Crystals of three elements: calculated net spin moments per atom

For 6 crystals of three elements, the net spin moments per atom were obtained from vdW-DF-cx calculations in SIESTA 5.4.2 and are collected in the following table. The atomic positions and cell parameters had been optimized with PBE before these calculations were performed. The values of the mean atomic mass follow from the formula of each crystal and are not computed quantities.

```
crystal   structure  mean atomic mass (u)  net moment per atom (μB)
TiFe3O6          R3                    31                      0.40
CrFe3O6          R3                    32                      0.74
Cr2FeS4      spinel                    41                      0.29
Fe3Co2Ni      P-3m1                    57                      2.07
MnNi5Pd6     P4/mmm                    82                      0.80
AlFeCo2     Heusler                    50                      1.24
```

In most cases, the mean atomic mass is higher where the net spin moment per atom is larger. Contrary to this tendency, TiFe3O6 has a larger net spin moment per atom than Cr2FeS4 (0.40 μB against 0.29 μB), while its mean atomic mass is lower (31 u against 41 u). Among the crystals considered, Fe3Co2Ni has the largest net spin moment per atom, at 2.07 μB, while the smallest net spin moment per atom, 0.29 μB, is obtained for Cr2FeS4.